## Results for crystals that contain tin: band gap and formation energy

Values of band gap and formation energy for 13 crystals that contain tin are given below. They were calculated with SIESTA 5.4.2 at the vdW-DF level. The mean atomic mass needs no calculation. It is fixed by the formula.

| crystal | structure | mean atomic mass (u) | band gap (eV) | formation energy (eV/atom) |
|---|---|---|---|---|
| Ir5Sn7 | I4mm | 149.3 | 0.00 | -0.099 |
| Hf2SnPbO6 | Amm2 | 77.9 | 2.50 | -2.822 |
| SrHf2SnO6 | Amm2 | 65.9 | 3.46 | -3.258 |
| CaHf2SnO6 | Amm2 | 61.2 | 3.36 | -3.210 |
| BaTiSnPbO6 | Imm2 | 60.7 | 2.37 | -2.427 |
| HfSn3O8 | P-42m | 55.2 | 1.17 | -1.995 |
| ZrHfSn2O8 | P222 | 52.9 | 2.46 | -2.539 |
| Zr2HfSnO8 | P-42m | 50.6 | 3.55 | -3.088 |
| Ba2SrTi2SnO9 | Cmmm | 48.0 | 2.22 | -3.053 |
| Ge2SnO6 | C2 | 40.0 | 2.08 | -1.444 |
| SnSiO4 | C2 | 35.1 | 2.23 | -2.096 |
| SiGeSnO6 | P1 | 35.0 | 2.46 | -1.824 |
| Si2SnO6 | C2 | 30.1 | 2.89 | -2.221 |

- Where the band gap is larger, the formation energy is mostly lower.
- Compare Si2SnO6 with Ba2SrTi2SnO9. The band gap is 2.89 eV for Si2SnO6 and 2.22 eV for Ba2SrTi2SnO9. The formation energy is -2.221 eV/atom for Si2SnO6 and -3.053 eV/atom for Ba2SrTi2SnO9, so Si2SnO6 has the higher formation energy despite its larger band gap.
- SiGeSnO6 is another exception. It has the larger band gap (2.46 eV against 2.23 eV for SnSiO4), but its formation energy is higher: -1.824 eV/atom against -2.096 eV/atom.
- Averaged over the 6 crystals that contain hafnium, the formation energy is -2.819 eV/atom. Over the remaining crystals it is -1.881 eV/atom.
- The formation energy ranges from -3.258 eV/atom for SrHf2SnO6 to -0.099 eV/atom for Ir5Sn7.